# Results: change in volume per atom, substitution energy and distance to the site's neighbours of zinc-doped crystals

The values of change in volume per atom, substitution energy and distance to the site's neighbours shown here for 7 zinc-doped crystals come from PBE calculations carried out in the unnamed code.

| crystal | crystal structure | defect | change in volume (%) | substitution energy (eV) | mean distance to neighbours (Å) |
|---|---|---|---|---|---|
| CoSi2 | fluorite | Zn-doped, cell of 24 atoms | 2.577 | 2.314 | 2.47 |
| LuScPt2Bi2 | R3m | Zn-doped, cell of 24 atoms | 1.325 | 2.969 | 2.93 |
| Mg3BN3 | P6_3/mmc | Zn-doped, cell of 56 atoms | 1.324 | 3.608 | 1.79 |
| Li2MnCoP2 | P-4m2 | Zn-doped, cell of 48 atoms | 0.688 | 1.324 | 2.39 |
| GaInAs2 | Amm2 | Zn-doped, cell of 32 atoms | -0.425 | 0.662 | 2.49 |
| In3Ag5 | P-3m1 | Zn-doped, cell of 32 atoms | -0.586 | -0.062 | 2.97 |
| AlIn5As6 | Cm | Zn-doped, cell of 24 atoms | -2.436 | 0.490 | 2.49 |

On the whole, crystals with a larger change in volume per atom also have a higher substitution energy, though the trend is not strict. This does not hold for Zn-doped CoSi2 and Zn-doped Mg3BN3. The change in volume per atom of Zn-doped CoSi2 is larger (2.577 % against 1.324 %), but its substitution energy of 2.314 eV is lower than the 3.608 eV of Zn-doped Mg3BN3.

For the defect energies, the defects are neutral and the pure elements serve as the source and sink of atoms.